## Point defects in crystals that contain nitrogen: calculated gap between filled and empty levels and maximum atomic spin moment

Using VASP, I obtained the gap between filled and empty levels and maximum atomic spin moment of 13 point defects in crystals that contain nitrogen at the PBE level. These calculated values are listed in the table. All calculations start from structures that I relaxed previously with r2SCAN.

```
crystal,crystal structure,defect,gap between filled and empty levels (eV),max. spin moment of an atom (μB)
AlN,wurtzite,"Al interstitial, cell of 49 atoms",0.12,0.035
ScN,zinc blende,"Pb-doped, cell of 32 atoms",0.10,0.124
Li4HN,I4_1/a,"Si-doped, cell of 60 atoms",0.37,0.189
Sc2GaIn2N5,Cm,"N interstitial, cell of 31 atoms",0.39,0.247
KCSN,Pbcm,"O-doped, cell of 32 atoms",1.13,0.270
Hf3Ge3N8,Imm2,"C-doped, cell of 28 atoms",0.25,0.283
Al2InN3,Cm,"far pair of C dopants, cell of 36 atoms",0.04,0.298
Si5GeN8,Pm,20% Ga,0.00,0.310
ScAl2N3,P6_3mc,4.17% C,0.43,0.324
Ge3N4,I-43d,"C-doped, cell of 28 atoms",0.87,0.368
ScAlN2,Pna2_1,"Al vacancy, cell of 31 atoms",0.27,0.425
Ga3AlN4,P3m1,"Al vacancy, cell of 31 atoms",0.11,0.499
Si2GeN4,P1,"Si vacancy (site 8 of 8), cell of 27 atoms",0.04,0.636
```

The maximum atomic spin moments and gaps between filled and empty levels in the table do not vary together in any evident manner. The gap between filled and empty levels ranges from 0.00 eV for Si5GeN8 with 20% Ga to 1.13 eV for O-doped KCSN.